Computed minimum direct gap and mean nearest-neighbour distance of films that contain aluminium

For 8 films that contain aluminium we compute the minimum direct gap and mean nearest-neighbour distance with PBE in GPAW. The table gives the values.

```
crystal          crystal structure   film  minimum direct gap (eV)  mean nearest-neighbour distance (Å)
Al3AsP2(100)                 I-4m2  3.9 Å                    2.182                                 2.33
YAl3N4(010)                     Cm  4.9 Å                    1.551                                 1.89
InAlSb2(11-20)                P3m1  6.8 Å                    0.959                                 2.72
BaAl2P2(11-20)            P6_3/mmc  4.0 Å                    0.954                                 2.48
Al2O3(100)                    C2/m  5.8 Å                    4.253                                 1.81
AlIn2As3(11-20)               P3m1  4.3 Å                    1.765                                 2.53
AlN(110)               zinc blende  7.8 Å                    2.658                                 1.86
Al2GaSbAs2(010)                 Cm  6.3 Å                    0.572                                 2.51
```

The table shows a tendency for the mean nearest-neighbour distance to decrease as the minimum direct gap increases. A case that does not fit is the comparison of InAlSb2(11-20) (minimum direct gap 0.959 eV, mean nearest-neighbour distance 2.72 Å) with Al2GaSbAs2(010) (minimum direct gap 0.572 eV, mean nearest-neighbour distance 2.51 Å), where the larger minimum direct gap is accompanied by a larger mean nearest-neighbour distance.